Sulfur-doped crystals: change in volume per atom and distance to the site's neighbours

The table below holds change in volume per atom and distance to the site's neighbours for 8 sulfur-doped crystals. All values were calculated with PET-OMAD-S using UPET.

```
crystal,crystal structure,defect,change in volume (%),mean distance to neighbours (Å)
WP,WC type,"S-doped, cell of 36 atoms",0.01,2.4398
Ca3PCl3,Pm-3m,"S-doped, cell of 28 atoms",-0.79,2.8502
AgO,P4_2/mmc,"S-doped, cell of 32 atoms",2.52,2.3235
AlSb,wurtzite,"S-doped, +2.25% biaxial strain in the (0001) plane, cell of 36 atoms",-1.05,2.5486
GaAlP2,P-4m2,"S-doped, cell of 32 atoms",-0.07,2.4329
ZnO,zinc blende,"S-doped, cell of 32 atoms",3.07,2.2460
Ga2AsN,R3m,"S-doped, cell of 28 atoms",-0.53,2.3495
Mg2AsCl,P3m1,"S-doped, −1.2% biaxial strain in the (0001) plane, cell of 36 atoms",-0.16,2.4143
```

S-doped ZnO has the largest change in volume per atom in the table, 3.07 %. S-doped AlSb has the smallest, -1.05 %. Where the distance to the site's neighbours is larger, the change in volume per atom is mostly smaller. Counterexample: distance to the site's neighbours of S-doped WP is larger than that of S-doped Ga2AsN (2.4398 Å, 2.3495 Å), yet the change in volume per atom of S-doped WP is larger (0.01 %, -0.53 %).